Calculated volume per atom and band gap of crystals of space group I4mm

Listed here are 6 crystals of space group I4mm together with their volume per atom and band gap. The calculations used MS2 as implemented in VASP. The mean atomic mass is not a calculated result. It follows from the formula.

```
crystal     volume per atom (Å³)  mean atomic mass (u)  band gap (eV)
Zr2HfNb2N5                 11.31                  61.7            0.0
LaLuMgO4                   12.43                  57.5            3.1
Li2TaNbO6                  12.60                  38.4            2.1
LaYMgO4                    12.67                  45.2            3.0
AlAgPtRu2                  14.32                 106.4            0.0
CoCuAu4Sn2                 16.98                 143.5            0.0
```

A mean band gap of 2.7 eV holds for the 3 crystals that contain oxygen, against 0.0 eV for the rest. On the whole, mean atomic mass runs against band gap: where the band gap is larger, the mean atomic mass tends to be lower. Compare LaLuMgO4 with Li2TaNbO6. LaLuMgO4 has the larger band gap, 3.1 eV against 2.1 eV, and still its mean atomic mass of 57.5 u is higher than the 38.4 u of Li2TaNbO6. Not every crystal listed is known to be makeable. Calculations of this kind cannot decide that, and some exist only on paper.